### Ionisation energy, surface energy and band gap of films with (010) faces

The 6 films with (010) faces in the table come with their ionisation energy, surface energy and band gap. These are PBEsol results from PySCF.

| crystal | crystal structure | film | ionisation energy (eV) | surface energy (J/m²) | band gap (eV) |
|---|---|---|---|---|---|
| Al2InSbAs2(010) | Imm2 | 4.2 Å | 4.64 | 0.533 | 0.96 |
| Ge2SnSe3(010) | Cm | 4.0 Å | 4.82 | 0.256 | 1.03 |
| SnPb5Se6(010) | C2/m | 12.9 Å | 4.28 | 0.402 | 0.52 |
| BaCl2(010) | Pnma | 7.0 Å | 7.19 | 0.385 | 5.13 |
| Al3SbAs2(010) | Imm2 | 12.4 Å | 4.70 | 0.798 | 0.44 |
| CdAs(010) | Pbca | 3.9 Å | 4.51 | 0.432 | 0.87 |

- BaCl2(010) has the highest ionisation energy here (7.19 eV). SnPb5Se6(010) has the lowest (4.28 eV).
- Crystals with a higher ionisation energy mostly have a larger band gap as well.
- The tendency does not hold for Al3SbAs2(010) compared with CdAs(010). Al3SbAs2(010) has the higher ionisation energy, 4.70 eV against 4.51 eV. Its band gap of 0.44 eV is still smaller than the 0.87 eV of CdAs(010).